# The formation energy and minimum direct gap of crystals of four elements from calculation

Using GPAW and LDA, we determined the formation energy and minimum direct gap of 8 crystals of four elements. The table summarizes these results. The mean atomic mass in the table was obtained directly from the formula and not from the calculations.

| crystal | structure | formation energy (eV/atom) | mean atomic mass (u) | minimum direct gap (eV) |
|---|---|---|---|---|
| ZnPb2SeS2 | Cm | -0.56 | 103.8 | 1.0 |
| Zn5CdHg2Se8 | Pm | -0.52 | 92.0 | 0.3 |
| Ga2Cu2Se3S | C2 | -0.52 | 66.9 | 0.4 |
| ZrTiPb2O6 | P4/mmm | -2.67 | 64.9 | 1.6 |
| Mg6Te3SeS2 | Cm | -1.11 | 56.0 | 2.0 |
| WMo2TeO12 | Imm2 | -2.04 | 43.5 | 1.1 |
| MgZn4CdO6 | R3 | -1.81 | 41.2 | 0.9 |
| Al3BP2N2 | P-4m2 | -0.89 | 22.7 | 0.3 |

Across the table, the minimum direct gap mostly decreased where the formation energy increased. Against this tendency, the formation energy of Mg6Te3SeS2 (-1.11 eV/atom) exceeded that of WMo2TeO12 (-2.04 eV/atom), while the minimum direct gap of Mg6Te3SeS2, at 2.0 eV, was larger than that of WMo2TeO12, at 1.1 eV.